## Crystals that contain zirconium: volume per atom, effective electron mass, formation energy and density

The table we put together listed the volume per atom, effective electron mass, formation energy and density of 8 crystals that contain zirconium, all calculated with PBE in the unnamed plane-wave code.

<table>
<tr><th>crystal</th><th>structure</th><th>volume per atom (Å³)</th><th>electron mass (mₑ)</th><th>formation energy (eV/atom)</th><th>density (g/cm³)</th></tr>
<tr><td>Zr2Si3C5</td><td>P3m1</td><td>12.828</td><td>0.5</td><td>-0.083</td><td>4.230</td></tr>
<tr><td>Zr3HfS8</td><td>I-42m</td><td>20.936</td><td>0.3</td><td>-1.346</td><td>4.684</td></tr>
<tr><td>ZrHf2N4</td><td>Pm</td><td>16.158</td><td>0.8</td><td>-1.472</td><td>7.403</td></tr>
<tr><td>ZrHfMo2O8</td><td>P2/m</td><td>10.615</td><td>0.9</td><td>-2.480</td><td>7.686</td></tr>
<tr><td>ZrWO5</td><td>Pmm2</td><td>14.021</td><td>0.7</td><td>-2.530</td><td>6.007</td></tr>
<tr><td>Sr2ZrSnO6</td><td>P4mm</td><td>14.199</td><td>0.3</td><td>-2.706</td><td>5.627</td></tr>
<tr><td>ZrHfSi2O8</td><td>Pm</td><td>11.095</td><td>1.9</td><td>-2.925</td><td>5.661</td></tr>
<tr><td>SrZrO3</td><td>I4/mcm</td><td>14.169</td><td>0.7</td><td>-3.279</td><td>5.317</td></tr>
</table>

There was a rough trend: a larger effective electron mass tended to come with a higher density. An exception we marked was ZrHfSi2O8. Its effective electron mass of 1.9 mₑ was larger than the 0.8 mₑ of ZrHf2N4, but its density of 5.661 g/cm³ came out lower than the 7.403 g/cm³ of ZrHf2N4.